Calculated values only: mean nearest-neighbour distance, lattice parameter b and density of 11 crystals of space group Pm that contain sulfur, obtained with VASP at the PBE+D3(BJ) level.

```
crystal       mean nearest-neighbour distance (Å)   b (Å)  density (g/cm³)
Ti4TeS7                                    2.4241  3.2931              3.9
ReWMo2S8                                   2.3983  3.1409              6.6
Re4Te2Se5S                                 2.5072  3.1566              9.6
Re4Se3S5                                   2.4176  3.0532              8.6
Nb2W2Te3S5                                 2.5065  3.2875              7.2
InBi2SbTe4S2                               2.8830  4.1741              6.9
Sb4Se3SI4                                  2.7920  4.0957              5.8
GaGeSnSb3S8                                2.4571  3.5155              4.4
Sn4TeSe2S5                                 2.6395  3.7193              5.2
HfWSe2S2                                   2.4937  3.3490              7.9
TiSn3Se5S3                                 2.5883  3.7090              5.3
```

Between Re4Se3S5 (3.0532 Å) and InBi2SbTe4S2 (4.1741 Å) lies the whole spread of lattice parameter b in this table. Broadly, where the mean nearest-neighbour distance is larger, the lattice parameter b is larger too. Re4Te2Se5S and GaGeSnSb3S8 go against this: Re4Te2Se5S has the larger mean nearest-neighbour distance (2.5072 Å against 2.4571 Å), yet its lattice parameter b is smaller, 3.1566 Å against 3.5155 Å.